**Computed values for films with (11-20) faces: band gap and ionisation energy**

The table lists the band gap and ionisation energy of 14 films with (11-20) faces. All values were calculated with HSE06@PBE in GPAW. For the structures, an earlier relaxation with PBE was used.

```
crystal            crystal structure    film  band gap (eV)  ionisation energy (eV)
SiSnC2(11-20)                   P3m1   8.4 Å          1.012                    5.30
AlInAsP(11-20)                   R3m   8.2 Å          1.982                    5.66
Y2Se2S(11-20)                  P-6m2   4.4 Å          2.039                    5.50
BaAg2S2(11-20)                 P-3m1   4.4 Å          2.267                    4.71
GaAlN2(11-20)                    R3m   6.3 Å          3.149                    6.62
Al2CO(11-20)                   P-6m2   8.7 Å          3.185                    5.72
AlBN2(11-20)                    P3m1   4.3 Å          3.191                    5.84
MgZnO2(11-20)                    R3m   9.8 Å          3.536                    7.01
Ga2O3(11-20)                     R-3   5.1 Å          3.664                    8.52
BeTe(11-20)                 wurtzite   4.0 Å          3.716                    6.38
Ca2Zn2SeS3(11-20)               P3m1   4.2 Å          3.737                    6.34
CsRbI2(11-20)                   R-3m  10.8 Å          4.325                    5.91
Cs2IF(11-20)                    R-3m   9.6 Å          4.340                    5.85
NaInF4(11-20)                   R-3m   5.8 Å          6.657                   10.78
```

The ionisation energy ranges from 4.71 eV for BaAg2S2(11-20) to 10.78 eV for NaInF4(11-20). A tendency is seen between band gap and ionisation energy. Where the band gap is larger, the ionisation energy is mostly higher too. Cs2IF(11-20) is an exception. Its band gap is larger than that of MgZnO2(11-20) (4.340 eV against 3.536 eV). Yet its ionisation energy, 5.85 eV, is lower than that of MgZnO2(11-20), 7.01 eV.